Table of band gaps for crystals that contain tungsten

Calculations with HSE06@PBE in GPAW gave the band gaps of 17 crystals that contain tungsten shown in the table. The calculations use structures previously relaxed with PBE+D3(BJ). Unlike the other columns, mean atomic mass does not come from the calculations but from the formula.

```
crystal	structure	band gap (eV)	mean atomic mass (u)
WMoO4	Cm	1.589	57.30
WMoS4	Pm	1.342	68.01
WMo3S8	P6_3/mmc	1.288	60.68
WMoSe4	Pm	1.263	99.28
WSe2	P6_3/mmc	1.262	113.93
WMo3Se3S5	Pm	1.224	72.41
W3MoSe8	P-6m2	1.221	106.60
W3MoSe4S4	Pm	1.192	90.97
WMo3Te2Se6	Pm	1.182	100.06
W3MoTe2Se6	Pmm2	1.157	114.71
WMoTeSe3	Pmc2_1	1.135	107.38
WMoTeSe3	P2/m	1.131	107.38
WMoTe2Se2	P-6m2	1.088	115.49
WMoTe4	Cm	1.060	131.70
WMoTeSe3	C2/m	1.043	107.38
PtW2Se2S4	Cm	0.807	94.33
WTeS	P-3m1	0.659	114.50
```

In most cases, the higher the mean atomic mass, the smaller the band gap. WSe2 and PtW2Se2S4 do not follow this tendency. The mean atomic mass of WSe2 is higher (113.93 u vs. 94.33 u), yet its band gap is larger than that of PtW2Se2S4 (1.262 eV vs. 0.807 eV). For the 14 entries that contain molybdenum, the mean band gap is 1.208 eV. It is 0.909 eV for all other entries.